The table below lists the mean nearest-neighbour distance and surface energy of 10 films that contain silicon, which I calculated with PBE in CP2K 2026.2.

| crystal | crystal structure | film | mean nearest-neighbour distance (Å) | surface energy (J/m²) |
|---|---|---|---|---|
| TaWSi4(010) | Cmmm | 15.9 Å | 2.597 | 2.222 |
| WSi2(0001) | P6_422 | 6.6 Å | 2.531 | 2.014 |
| W2MoSi6(001) | C222 | 6.6 Å | 2.530 | 2.101 |
| MoSi2(0001) | P6_222 | 6.6 Å | 2.525 | 2.052 |
| NiPdSiGe(010) | Pmc2_1 | 11.9 Å | 2.384 | 1.517 |
| NiSi(001) | Pmmn | 9.4 Å | 2.299 | 1.513 |
| Ni2SiGe(010) | P2_1/m | 5.1 Å | 2.291 | 1.563 |
| HfSiO(100) | P4/nmm | 4.9 Å | 2.207 | 1.384 |
| SrSiN2(010) | P2_1/c | 3.6 Å | 1.859 | 1.273 |
| MoSiO4(100) | Cmmm | 6.3 Å | 1.832 | 0.788 |

On the whole, crystals with a higher surface energy also have a larger mean nearest-neighbour distance, though the rule is not strict. Compare W2MoSi6(001) and WSi2(0001). The surface energy is 2.101 J/m² for W2MoSi6(001) and 2.014 J/m² for WSi2(0001), the mean nearest-neighbour distance 2.530 Å and 2.531 Å. Here the crystal with the higher surface energy has the smaller mean nearest-neighbour distance, contrary to the trend. I find the largest mean nearest-neighbour distance for TaWSi4(010), at 2.597 Å, and the smallest for MoSiO4(100), at 1.832 Å.